### Table of surface energy and work function for films with (100) faces

Here we list surface energy and work function for 16 films with (100) faces. The calculations used PBE and were run in Quantum ESPRESSO 7.5.

| crystal | crystal structure | film | surface energy (J/m²) | work function (eV) |
|---|---|---|---|---|
| VW(100) | Cmmm | 7.7 Å | 3.4 | 4.0 |
| ScNbB2(100) | Pmn2_1 | 4.7 Å | 2.5 | 3.5 |
| ZrTiN2(100) | Pmmn | 4.6 Å | 2.3 | 3.5 |
| TiTaN(100) | Cmmm | 3.5 Å | 2.2 | 3.6 |
| TiTaRu2(100) | Pmma | 4.4 Å | 2.2 | 4.3 |
| NbW2Si6(100) | C2/m | 4.0 Å | 2.0 | 4.7 |
| CoNiSi2(100) | Pmn2_1 | 6.3 Å | 2.0 | 4.7 |
| Ni2Pd(100) | Immm | 6.6 Å | 1.9 | 4.5 |
| Ni3Pd2(100) | C2/m | 3.7 Å | 1.8 | 4.9 |
| Ti2Si3Ge(100) | C2 | 6.4 Å | 1.7 | 4.2 |
| ZrTiSi2Ge2(100) | C2 | 6.6 Å | 1.5 | 4.1 |
| CoNiSi4(100) | Pmmn | 7.6 Å | 1.5 | 5.0 |
| Ag3Pd(100) | Pnnm | 5.0 Å | 0.9 | 4.5 |
| Al3In(100) | I4/mmm | 10.5 Å | 0.6 | 4.2 |
| In2Au(100) | P4/nmm | 5.3 Å | 0.5 | 4.0 |
| KIn4(100) | I4/mmm | 4.9 Å | 0.4 | 3.4 |

In this table, the surface energy says little about the work function. Of the crystals listed, 4 contain nickel. On average their work function is 4.8 eV. The other crystals average 4.0 eV.